This screening covered 9 single layers. Their electron affinity, ionisation energy and band gap were computed with PW91 in GPAW 26.7.0 and are collected in the table. The atomic positions and cell shapes had already been relaxed with PBEsol, not with the method used for these calculations.

```
crystal	electron affinity (eV)	ionisation energy (eV)	band gap (eV)
GeSnBi4S8	5.26	5.87	0.610
GeSnBi4Se8	4.96	5.42	0.460
BiSb3Se6	4.93	5.52	0.588
NaBiCl4	4.75	7.59	2.841
GeSnSeO3	4.71	6.73	2.024
InS	4.53	6.46	1.931
GeSnBi4Te8	4.29	4.94	0.641
GaS	3.76	6.32	2.560
CaMg2Cl6	2.67	8.27	5.592
```

GeSnBi4S8 has the largest electron affinity in the set, at 5.26 eV, while the smallest electron affinity belongs to CaMg2Cl6, at 2.67 eV. Crystals with a larger band gap tend to have a smaller electron affinity, though not without exceptions. The trend has exceptions. NaBiCl4 has a larger band gap than GeSnBi4Te8 (2.841 eV against 0.641 eV), yet its electron affinity, 4.75 eV, is larger than that of GeSnBi4Te8, 4.29 eV.